# Crystals of space group C2 and their minimum direct gap, effective hole mass and effective electron mass

The table lists 8 crystals of space group C2. For each one it gives the minimum direct gap, effective hole mass and effective electron mass. All values were calculated with PBE in GPAW.

\begin{tabular}{lrrr}
\hline
crystal & minimum direct gap (eV) & hole mass (mₑ) & electron mass (mₑ) \\
\hline
LuYSi2O7 & 4.777 & 2.6 & 0.49 \\
YInSi2O7 & 3.508 & 2.6 & 0.48 \\
CdHg5S6 & 1.301 & 1.6 & 0.47 \\
ZnHg2S3 & 1.581 & 0.8 & 0.46 \\
SiGe7Sn2C10 & 1.458 & 0.4 & 0.35 \\
Si9Ge5 & 0.940 & 0.2 & 0.28 \\
Ge3Pb2C5 & 0.970 & 0.2 & 0.11 \\
Mg2SiSnAs4 & 0.838 & 0.2 & 0.08 \\
\hline
\end{tabular}

Crystals with a larger effective electron mass tend to have a larger effective hole mass as well. Take the 3 crystals that contain germanium. On average, their effective hole mass is 0.3 mₑ. The other crystals average 1.6 mₑ.